The table covers 7 crystals of space group R3m. Its columns give the minimum direct gaps, computed with r2SCAN+rVV10 in VASP. The structures were relaxed beforehand with rev-vdW-DF2. The mean atomic mass is not a calculated result. It follows directly from the formula.

\begin{tabular}{lrr}
\hline
crystal & mean atomic mass (u) & minimum direct gap (eV) \\
\hline
CuBiNCl & 80.50 & 0.7 \\
ZnSn3O4 & 60.69 & 1.7 \\
AuBiNCl & 113.85 & 0.7 \\
GeTe & 100.11 & 0.7 \\
AgBiNCl & 91.58 & 1.6 \\
GeSnBi2Te5 & 138.59 & 0.1 \\
Sc2TeSe2 & 75.09 & 1.3 \\
\hline
\end{tabular}

On the whole, a crystal with a higher mean atomic mass has a smaller minimum direct gap. This is a tendency, not a law. AgBiNCl is an exception. Its mean atomic mass is higher than that of CuBiNCl (91.58 u against 80.50 u). Yet its minimum direct gap is larger: 1.6 eV against 0.7 eV.